Crystals of two elements: mean nearest-neighbour distance and density

The values of mean nearest-neighbour distance and density in the table come from CHGNet 0.3.0 calculations in the chgnet package on 11 crystals of two elements.

| crystal | mean nearest-neighbour distance (Å) | density (g/cm³) |
|---|---|---|
| BaCd (CsCl type) | 3.72 | 5.2 |
| LiIn (CsCl type) | 2.94 | 5.1 |
| TiPt (CsCl type) | 2.75 | 12.6 |
| TiW2 (Fmmm) | 2.73 | 14.2 |
| FePd3 (R-3m) | 2.65 | 10.6 |
| CoPd (CsCl type) | 2.58 | 10.3 |
| HfSi2 (Fddd) | 2.54 | 7.9 |
| AlCo (WC type) | 2.44 | 5.8 |
| TcN (NiAs type) | 2.16 | 9.5 |
| W3O8 (Cmmm) | 1.96 | 8.4 |
| AlN (P6_3/mmc) | 1.91 | 3.4 |

At 3.72 Å, the mean nearest-neighbour distance of BaCd exceeds that of every other crystal here, and at 1.91 Å, the mean nearest-neighbour distance of AlN falls below all the rest. Sorting by the mean nearest-neighbour distance leaves the density without any clear pattern.